We calculated minimum direct gaps for 12 crystals that contain silicon with B3LYP, running PySCF 2.15.1. The values follow. Structures come from an earlier relaxation with r2SCAN. The mean atomic mass is not a calculated result but follows from the formula.

```
crystal      structure  minimum direct gap (eV)  mean atomic mass (u)
BaSiF6            R-3m                   10.307                 34.93
SiC        zinc blende                    6.434                 20.05
SiGe       zinc blende                    3.099                 50.36
LiAlSi    half-Heusler                    2.839                 20.67
Si5Ge3              Pm                    1.946                 44.79
Si4Ge3Sn          Pmm2                    1.759                 56.12
Si3Ge5           P-43m                    1.674                 55.93
Si5Sn            I-4m2                    1.601                 43.19
Si5Sn3              Pm                    1.493                 62.07
Si3Ge2Sn          P3m1                    1.438                 58.04
SiSn          wurtzite                    1.345                 73.40
SiGeSn2          P-4m2                    1.002                 84.53
```

The largest minimum direct gap is that of BaSiF6, at 10.307 eV, and the smallest is that of SiGeSn2, at 1.002 eV. A higher mean atomic mass tends to go with a smaller minimum direct gap, with some exceptions. An exception is SiGe. Its mean atomic mass, 50.36 u, is higher than that of Si5Sn, 43.19 u, but its minimum direct gap, 3.099 eV, is larger than the 1.601 eV of Si5Sn. The 6 crystals that contain tin have a mean minimum direct gap of 1.440 eV, the others one of 4.383 eV.